The following table gives minimum direct gaps for 10 crystals that contain zirconium. These are calculated values, obtained with SIESTA at the PW91 level. The geometries used here are those obtained from an earlier relaxation with r2SCAN. Mean atomic masses are taken from the formulae rather than from the calculations.

```
crystal     structure  mean atomic mass (u)  minimum direct gap (eV)
Ba3ZrSn2O9     P4/mmm                    59                      1.6
ZrHf3O8          Cmmm                    63                      3.4
Zr3HfO8          Amm2                    48                      4.2
Ba2ZrTiO6      P4/mmm                    51                      2.0
SrCaZrHfO6      F-43m                    49                      3.4
Ba3ZrTi2O9       P4mm                    50                      2.0
ZrHfPb2O6        I4mm                    78                      2.6
Zr3HfO8          Pmmm                    48                      3.3
ZrSi3O8          Cmmm                    25                      1.7
ZrSiC2           P3m1                    36                      0.8
```

The minimum direct gap and the mean atomic mass do not appear to be related in any consistent way here. Of the crystals listed, Zr3HfO8 (Amm2) has the largest minimum direct gap (4.2 eV) and ZrSiC2 the smallest (0.8 eV). Splitting the table, the 5 crystals that contain hafnium give a mean minimum direct gap of 3.4 eV and the others 1.6 eV.